### Crystals with the rock-salt structure that contain oxygen and their calculated mean nearest-neighbour distances

Listed below are the calculated mean nearest-neighbour distances of 8 crystals with the rock-salt structure that contain oxygen. The calculations were done with SevenNet-l3i5 in SevenNet 0.13.0. No calculation is needed for the mean atomic mass, which follows from the formula.

```
crystal  mean atomic mass (u)  mean nearest-neighbour distance (Å)
BaO                        77                                 2.81
PbO                       112                                 2.63
SrO                        52                                 2.60
CaO                        28                                 2.42
MgO                        20                                 2.13
CuO                        40                                 2.12
LiO                        11                                 2.03
BeO                        13                                 1.82
```

The mean nearest-neighbour distance is largest for BaO (2.81 Å) and smallest for BeO (1.82 Å). In most cases, a larger mean nearest-neighbour distance goes together with a higher mean atomic mass. A comparison of BaO with PbO runs against this tendency: BaO has a larger mean nearest-neighbour distance (2.81 Å against 2.63 Å), and yet its mean atomic mass, 77 u, is lower than the 112 u of PbO. The mean nearest-neighbour distance increases at each step of the series BeO 1.82 Å, MgO 2.13 Å, CaO 2.42 Å, SrO 2.60 Å, BaO 2.81 Å, in which one element moves down its group while the rest stays the same. The mean nearest-neighbour distance hardly distinguishes PbO (2.63 Å) from SrO (2.60 Å), but the mean atomic mass does: 112 u against 52 u.